## Point defects in crystals that contain indium: computed distance to the site's neighbours and change in volume per atom

PET-OMat-S calculations with UPET were performed for 6 point defects in crystals that contain indium, and the resulting distance to the site's neighbours and change in volume per atom are given in the table.

```
crystal	crystal structure	defect	mean distance to neighbours (Å)	change in volume (%)
InAgS2	P3m1	Si-doped, cell of 36 atoms	2.20	-1.0
GaInO3	R3c	12.5% Mo	2.17	0.1
GaIn2P3	P3m1	8.33% Si	2.49	0.6
Y2ScInN4	I-4m2	Pb-doped, cell of 32 atoms	2.46	1.3
Zn2In2CdO6	R3m	Au-doped, cell of 44 atoms	2.21	1.0
InSb	wurtzite	Si-doped, cell of 36 atoms	2.68	-0.9
```

The largest change in volume per atom is found for Pb-doped Y2ScInN4 (1.3 %), the smallest for Si-doped InAgS2 (−1.0 %). The changes in volume per atom are not ordered in any evident manner by the distances to the site's neighbours. Although the distances to the site's neighbours of Si-doped InAgS2 and Au-doped Zn2In2CdO6 are almost equal, at 2.20 Å and 2.21 Å, their changes in volume per atom differ markedly, at −1.0 % and 1.0 %.